## Crystals that contain magnesium: mean nearest-neighbour distance and density

The table lists mean nearest-neighbour distance and density for 16 crystals that contain magnesium, calculated with SevenNet-l3i5 in SevenNet 0.13.0.

```
crystal       structure  mean nearest-neighbour distance (Å)  density (g/cm³)
Mg2Bi3SbO12        Cmm2                                 2.07            7.040
Mg2SnPI3         P4/mmm                                 2.93            4.600
MgSnO3               Cm                                 2.03            5.465
MgPb2TeO6         Fm-3m                                 2.14            8.355
ScAlMgO4           Imma                                 1.98            3.453
MgGeO2           Cmc2_1                                 1.95            4.305
Mg2ZnCdSe4         C2/m                                 2.74            5.279
Mg4GeSnSe4O4         Cm                                 2.08            3.650
Mg2ZnO3        P6_3/mmc                                 2.03            3.889
MgSnO2           P4_2mc                                 2.07            3.893
MgHgAsBr           P3m1                                 2.60            4.979
Mg5Ge               R32                                 3.09            2.487
Mg2ZnGeO4           R3m                                 2.16            4.898
SrMgTeO            Cmcm                                 2.41            4.504
MgAl4CdO8         F-43m                                 1.96            4.268
La2MgCrO6           R-3                                 2.05            6.152
```

No clear link between the mean nearest-neighbour distance and the density appears here. For MgPb2TeO6 and Mg2ZnGeO4, the mean nearest-neighbour distance is nearly equal (2.14 Å, 2.16 Å), whereas the density is clearly not (8.355 g/cm³, 4.898 g/cm³).